### Point defects in crystals that contain germanium: distance to the site's neighbours and change in volume per atom

Calculations with GFN1-xTB in tblite give the distance to the site's neighbours and change in volume per atom of 8 point defects in crystals that contain germanium, collected in the table below.

```
crystal,crystal structure,defect,mean distance to neighbours (Å),change in volume (%)
Si5Ge3Sn2,R3m,20% Mn,2.43,-14.687
SiGe2Sn,P3m1,25% Sb,2.64,-0.805
SiGe3,P3m1,"In-doped, cell of 32 atoms",2.68,0.298
Si3Ge5,P-43m,"Al-doped, cell of 32 atoms",2.50,0.699
SiGe,R-3m,"C-doped, −1% biaxial strain in the (0001) plane, cell of 28 atoms",2.24,-1.119
Si3Ge4Sn,Cm,6.25% C,2.10,-4.729
Ge,P6_3/mmc,"6.25% Sb, +1.5% biaxial strain in the (0001) plane",2.67,0.342
GeSn,wurtzite,5.56% Sb,2.81,1.183
```

As a rule, change in volume per atom and distance to the site's neighbours rise together in this table. Not every pair fits. With a change in volume per atom of 0.699 %, Al-doped Si3Ge5 is ahead of In-doped SiGe3 at 0.298 %, but its distance to the site's neighbours of 2.50 Å is smaller than the 2.68 Å of In-doped SiGe3. Looking at change in volume per atom alone, GeSn with 5.56% Sb leads with 1.183 %, and Si5Ge3Sn2 with 20% Mn trails with -14.687 %.